The maximum zone-centre phonon frequency without LO shift, mean nearest-neighbour distance and minimum optical phonon frequency of crystals of space group I-42m

We calculated the maximum zone-centre phonon frequency without LO shift, mean nearest-neighbour distance and minimum optical phonon frequency of 15 crystals of space group I-42m. The method was rigid-ion Morse, and the program was LAMMPS. The results fill the table below. Unlike the other values, the mean atomic mass is fixed by the formula alone.

```
crystal     max. phonon at Γ, no LO shift (cm⁻¹)  mean atomic mass (u)  mean nearest-neighbour distance (Å)  min. optical phonon at Γ (cm⁻¹)
BaCaZr2O6                                    931                    46                                2.205                           -75.65
SrCaZr2O6                                    950                    41                                2.184                          -119.92
Ba6SiSnO10                                   847                    63                                2.183                            57.14
BaCaSn2O6                                    842                    51                                2.169                           -52.20
BaSc2ZrO6                                    842                    41                                2.162                          -216.19
SrSc2ZrO6                                    889                    36                                2.145                          -236.43
SrCaSn2O6                                    862                    46                                2.143                           -96.66
SrMgTi2O6                                    871                    30                                2.045                          -103.66
BaZrAl2O6                                    828                    38                                2.025                          -210.70
BaAl2SnO6                                    816                    41                                2.018                          -154.12
SrZrAl2O6                                    886                    33                                1.990                          -217.90
Zr2TiSnO8                                    862                    40                                1.985                           -65.31
SrAl2SnO6                                    872                    36                                1.983                          -167.39
MgZn3O4                                      623                    36                                1.966                           171.10
BaTiAl2O6                                    822                    34                                1.910                          -167.31
```

There is a clear trend. A higher mean atomic mass tends to come with a larger mean nearest-neighbour distance. A few crystals may break it. Not every crystal fits. BaAl2SnO6 has a higher mean atomic mass than SrSc2ZrO6, 41 u against 36 u. Yet its mean nearest-neighbour distance is smaller, 2.018 Å against 2.145 Å. At the top for mean nearest-neighbour distance stands BaCaZr2O6, with 2.205 Å. At the bottom stands BaTiAl2O6, with 1.910 Å.

Not every frequency in the table is a real one. The negative entries are imaginary frequencies. They signal that the structure is not stable in this arrangement.